### Computed Fermi velocity and maximum atomic spin moment for crystals of three elements

We calculate Fermi velocity and maximum atomic spin moment for 11 crystals of three elements with WC, running FLEUR MaX-R8.1, and list the results below. Before these calculations, another method, PBEsol, relaxes the crystal structures. The column of mean atomic mass comes from the chemical formula alone.

```
crystal            mean Fermi velocity (×10⁵ m/s)  mean atomic mass (u)  max. spin moment of an atom (μB)
Mn2TeS (R-3m)                                2.31                 67.38                             3.662
CoNiCu2 (Imm2)                               2.47                 61.18                             1.566
InFeCo2 (Heusler)                            5.79                 72.13                             2.805
CoNiRu (I4mm)                                2.97                 72.90                             0.851
Co2NiCu (R3m)                                3.29                 60.03                             1.645
Fe2CoNi (I4/mmm)                             2.55                 57.33                             2.472
Eu2TeSe (P4/mmm)                             1.48                127.62                             6.774
VFe2Sn (Heusler)                             1.42                 70.34                             0.578
AlCoCu (P3m1)                                2.60                 49.82                             0.880
Mn2SeS (P3m1)                                1.73                 55.23                             4.247
Mn2AlCu (Pmmm)                               3.13                 50.10                             2.583
```

Among these crystals, Eu2TeSe shows the largest maximum atomic spin moment (6.774 μB), while VFe2Sn shows the smallest (0.578 μB). In this table the Fermi velocity and the maximum atomic spin moment show no clear relation. Averaged over the 6 crystals that contain cobalt, the maximum atomic spin moment is 1.703 μB, against 3.569 μB for the rest.